## Films that contain manganese: mean nearest-neighbour distance and surface energy

The table below lists the mean nearest-neighbour distance and surface energy of 15 films that contain manganese, calculated with SevenNet-l3i5 in SevenNet 0.13.0.

| crystal | crystal structure | film | mean nearest-neighbour distance (Å) | surface energy (J/m²) |
|---|---|---|---|---|
| MnCo(11-20) | WC type | 7.3 Å | 2.380 | 3.049 |
| VMn2Al(110) | Heusler | 8.1 Å | 2.463 | 2.076 |
| MnCoP(010) | Pnma | 6.8 Å | 2.251 | 2.025 |
| MgMnMo2N4(11-20) | P-3m1 | 7.1 Å | 2.004 | 1.958 |
| MnFe3(010) | Cmmm | 3.9 Å | 2.361 | 1.709 |
| YMnSi(100) | P4/nmm | 5.8 Å | 2.545 | 1.693 |
| MnAl2Ni(110) | P4/mmm | 4.0 Å | 2.502 | 1.636 |
| MnNi(110) | P4/mmm | 12.5 Å | 2.471 | 1.397 |
| LaMnSi2(001) | Cmcm | 6.0 Å | 2.505 | 1.244 |
| MnZn2Cu(110) | P4/mmm | 5.8 Å | 2.582 | 1.197 |
| MnCoN2(11-20) | R3m | 6.0 Å | 1.783 | 1.103 |
| MgMnGe(100) | P4/nmm | 3.9 Å | 2.608 | 0.995 |
| MnZnS2(11-20) | P3m1 | 7.7 Å | 2.327 | 0.350 |
| MnFeSeS(11-20) | R3m | 3.5 Å | 2.330 | 0.046 |
| MnZnTeO(11-20) | P3m1 | 7.8 Å | 2.131 | -0.089 |

The smallest mean nearest-neighbour distance belongs to MnCoN2(11-20), at 1.783 Å. The largest belongs to MgMnGe(100), at 2.608 Å. I don't see a clear connection between the mean nearest-neighbour distance and the surface energy in these results. Compare MnCo(11-20) and MnFe3(010). Their mean nearest-neighbour distances are 2.380 Å and 2.361 Å, nearly equal, but their surface energies are 3.049 J/m² and 1.709 J/m².